### Computed lattice parameter c, mean nearest-neighbour distance, density and formation energy of crystals of space group I4_1/a that contain oxygen

For 7 crystals of space group I4_1/a that contain oxygen, the table reports lattice parameter c, mean nearest-neighbour distance, density and formation energy. All entries come from PBE calculations run in Quantum ESPRESSO.

\begin{tabular}{lrrrr}
\hline
crystal & c (Å) & mean nearest-neighbour distance (Å) & density (g/cm³) & formation energy (eV/atom) \\
\hline
HfSiO4 & 10.56 & 1.746 & 7.5 & -3.11 \\
ScTaO4 & 10.59 & 1.950 & 7.2 & -3.12 \\
HfGeO4 & 10.63 & 1.853 & 8.2 & -2.58 \\
ScNbO4 & 10.63 & 1.938 & 5.0 & -3.04 \\
HfSnO4 & 10.67 & 2.028 & 8.6 & -2.44 \\
KMoO4 & 12.25 & 1.953 & 3.2 & -1.71 \\
KIO4 & 13.01 & 1.981 & 3.4 & -0.71 \\
\hline
\end{tabular}

- Values of mean nearest-neighbour distance range from 1.746 Å for HfSiO4 up to 2.028 Å for HfSnO4.
- Lattice parameter c and mean nearest-neighbour distance tend to rise together here: where the lattice parameter c is larger, the mean nearest-neighbour distance is usually larger too.
- Consider HfGeO4 and ScTaO4. Although the lattice parameter c of HfGeO4 is larger (10.63 Å against 10.59 Å), its mean nearest-neighbour distance is smaller: 1.853 Å against 1.950 Å.
- For HfSiO4 1.746 Å, HfGeO4 1.853 Å, HfSnO4 2.028 Å, where one element moves down its group, the mean nearest-neighbour distance goes up at every step.